Crystals that contain platinum compared by effective hole mass and band gap

Using LDA in FLEUR MaX-R8.1, we computed the effective hole mass and band gap of 6 crystals that contain platinum. The table summarizes what came out. Before these calculations, all structures had been relaxed with PBE+D3(BJ). The mean atomic mass follows from the formula, so it does not depend on the method used.

\begin{tabular}{lrrr}
\hline
crystal & hole mass (mₑ) & band gap (eV) & mean atomic mass (u) \\
\hline
PtO2 (CdI2 type) & 2.51 & 1.2 & 75.69 \\
HfPtSe2S2 (P2/m) & 0.49 & 0.4 & 99.27 \\
Hf3PtS8 (P2/m) & 0.57 & 0.8 & 82.25 \\
Pt2SnS6 (P-31m) & 0.72 & 0.8 & 77.91 \\
PtSn2SeS5 (Cm) & 0.41 & 0.7 & 74.64 \\
HfPtS4 (P2/m) & 0.55 & 0.5 & 83.64 \\
\hline
\end{tabular}

The largest band gap in the table belongs to PtO2, and the smallest band gap belongs to HfPtSe2S2. In most rows, a larger effective hole mass is paired with a larger band gap. Treat this as a tendency, not a rule. HfPtSe2S2 and PtSn2SeS5 go against this tendency. The effective hole mass of HfPtSe2S2 (0.49 mₑ) is larger than that of PtSn2SeS5 (0.41 mₑ), yet its band gap (0.4 eV) is smaller than the band gap of PtSn2SeS5 (0.7 eV). Group the rows into the 3 crystals that contain hafnium and the rest. The first group has a mean band gap of 0.6 eV, the second a mean of 0.9 eV.